Minimum direct gap, ionisation energy and electron affinity for a set of films with (110) faces

We calculated the minimum direct gap, ionisation energy and electron affinity for 11 films with (110) faces using r2SCAN in VASP, and the results are gathered in the table. Structures were relaxed with PBEsol first, and the properties were then calculated on those fixed structures with a different method.

```
crystal       crystal structure                    film  minimum direct gap (eV)  ionisation energy (eV)  electron affinity (eV)
C(110)                  diamond         5.0 Å, H-capped                      2.8                     3.6                     0.8
GaSb(110)           zinc blende                   4.3 Å                      1.5                     5.0                     3.9
AlN(110)            zinc blende                   4.6 Å                      2.7                     5.4                     3.3
AlAs(110)           zinc blende                  10.0 Å                      1.6                     5.6                     4.6
Al2AsP(110)                   –   8 Å, P at the surface                      2.0                     5.8                     4.3
GaAgSe2(110)              I-42d                   6.3 Å                      1.6                     6.0                     4.4
AlP(110)            zinc blende                   7.7 Å                      2.1                     6.1                     4.4
ZrO2(110)                     –  7 Å, Zr at the surface                      3.8                     6.1                     2.4
MgCdSe2(110)              I-42d                  12.7 Å                      2.4                     6.3                     3.9
BaZnF4(110)              Cmc2_1                   8.0 Å                      5.3                     6.4                     1.2
NbGaO4(110)                C2/m                   7.2 Å                      4.1                     7.7                     3.6
```

The electron affinity mostly runs against the minimum direct gap. Crystals whose minimum direct gap is larger generally show a smaller electron affinity. AlP(110) runs against this trend. Its minimum direct gap is larger than that of GaSb(110) (2.1 eV against 1.5 eV), yet its electron affinity is larger (4.4 eV against 3.9 eV). If you separate out the 4 crystals that contain aluminium, their mean electron affinity comes to 4.2 eV. The remaining crystals have a mean of 2.9 eV. The largest electron affinity in the table belongs to AlAs(110), at 4.6 eV. At the other end, C(110) has the smallest electron affinity, at 0.8 eV.